Calculations with PBE in VASP were carried out for 17 crystals of space group P-3m1. The table gives the resulting density, volume per atom and maximum atomic spin moment. The mean atomic mass is not a product of the calculations. It is fixed by the chemical formula.

```
crystal       mean atomic mass (u)  density (g/cm³)  volume per atom (Å³)  max. spin moment of an atom (μB)
EuCd2As2                    105.32              6.8                  25.5                              6.60
MnFeSe2                      67.18              6.7                  16.6                              3.82
ScMnAu2O4                    69.73              8.6                  13.5                              3.79
MnFe2Ni9                     57.91              8.6                  11.2                              3.31
Mn3Co2Ni                     56.90              7.9                  12.0                              3.20
Fe2Ni9Pt                     69.58             10.0                  11.5                              2.93
Fe3Co4Ni2Sn3                 73.07              9.0                  13.5                              2.93
Co2Pd                        74.76              9.9                  12.6                              1.80
Co3Ni2Pd                     66.77              9.4                  11.8                              1.74
Co2NiCu3                     61.20              8.9                  11.4                              1.64
Al2Co                        37.63              4.4                  14.1                              1.43
MgNiO2                       28.75              5.1                   9.4                              1.35
HfVN2                        64.36             10.1                  10.6                              0.96
CdCu2SnO4                    52.78              5.8                  15.2                              0.19
Al6Co2RhIr3                  79.94             10.1                  13.1                              0.19
CdCu2SiO4                    41.45              5.5                  12.4                              0.15
HfZnCu2O4                    54.37              6.9                  13.0                              0.08
```

With values of 67.18 u and 66.77 u, MnFeSe2 and Co3Ni2Pd hardly differ in mean atomic mass. Their density, however, is 6.7 g/cm³ and 9.4 g/cm³ respectively. Crystals with a higher mean atomic mass tend to have a higher density as well. The tendency does not hold for EuCd2As2 and HfVN2. Although the mean atomic mass of EuCd2As2 is higher (105.32 u, compared with 64.36 u), its density of 6.8 g/cm³ is lower than the 10.1 g/cm³ of HfVN2. That EuCd2As2 is less dense than HfVN2 while having heavier atoms is due to the space they take up: 25.5 Å³ per atom, compared with 10.6 Å³ in HfVN2. The same departure is seen for MnFeSe2 relative to MnFe2Ni9. Although MnFeSe2 has the higher mean atomic mass (67.18 u against 57.91 u for MnFe2Ni9), its density, 6.7 g/cm³, is lower than that of MnFe2Ni9, which is 8.6 g/cm³. The volume per atom of MnFeSe2 is 16.6 Å³, whereas that of MnFe2Ni9 is 11.2 Å³. This difference accounts for MnFeSe2 being the less dense crystal, even though its atoms are heavier. The mean density is 6.0 g/cm³ among the 3 crystals that contain cadmium and 8.3 g/cm³ among those that do not.

These results do not indicate whether every crystal listed can be prepared, and some are purely hypothetical.